## Calculated elastic constant C11 and mean nearest-neighbour distance for crystals that contain lithium

The table below gives the elastic constant C11 and mean nearest-neighbour distance of 11 crystals that contain lithium, as calculated with PET-MAD-S 1.6 in UPET.

| crystal | structure | C11 (GPa) | mean nearest-neighbour distance (Å) |
|---|---|---|---|
| LiPbN | P4_2/mmc | 105.2 | 2.1363 |
| Li6CdCl8 | Fm-3m | 51.8 | 2.5917 |
| LiAgCl2 | P4/mmm | 59.1 | 2.7119 |
| LiMgHg | half-Heusler | 32.9 | 2.7298 |
| Li2CuSb | Heusler | 28.8 | 2.7342 |
| Li4MgHg2Ge | R3m | 75.3 | 2.7656 |
| LiIn2Ag2 | R-3m | 75.5 | 2.8163 |
| Li2AlTl | Heusler | 44.0 | 2.8423 |
| Cs2LiLaCl6 | Fm-3m | 34.5 | 2.8448 |
| LiInAg2 | Heusler | 69.0 | 2.8516 |
| Cs2LiInI6 | P4/mmm | 36.2 | 3.1256 |

The elastic constant C11 is highest for LiPbN (105.2 GPa) and lowest for Li2CuSb (28.8 GPa). Within this table, the elastic constant C11 gives no clear indication of the mean nearest-neighbour distance.